### Lattice parameter b and lattice parameter c across crystals of space group Pmmm

Each of the 7 crystals of space group Pmmm below appears with its lattice parameter b and lattice parameter c. The values come from calculations with LDA+U in SIESTA.

| crystal | b (Å) | c (Å) |
|---|---|---|
| ZrHfTi6O16 | 6.513 | 6.56 |
| SnSiO4 | 6.318 | 6.43 |
| TiSi2SnO8 | 6.283 | 6.36 |
| TiSiO4 | 6.208 | 6.24 |
| BaSrTiSnO6 | 5.641 | 5.66 |
| SrTiSnPbO6 | 5.608 | 5.62 |
| SrCaTiSnO6 | 5.562 | 5.58 |

Ranked by lattice parameter b, the crystals fall into precisely the order they take when ranked by lattice parameter c. The 3 crystals that contain strontium have a mean lattice parameter c of 5.62 Å, the others one of 6.40 Å. Of all entries, ZrHfTi6O16 shows the largest lattice parameter c (6.56 Å), while SrCaTiSnO6 shows the smallest (5.58 Å).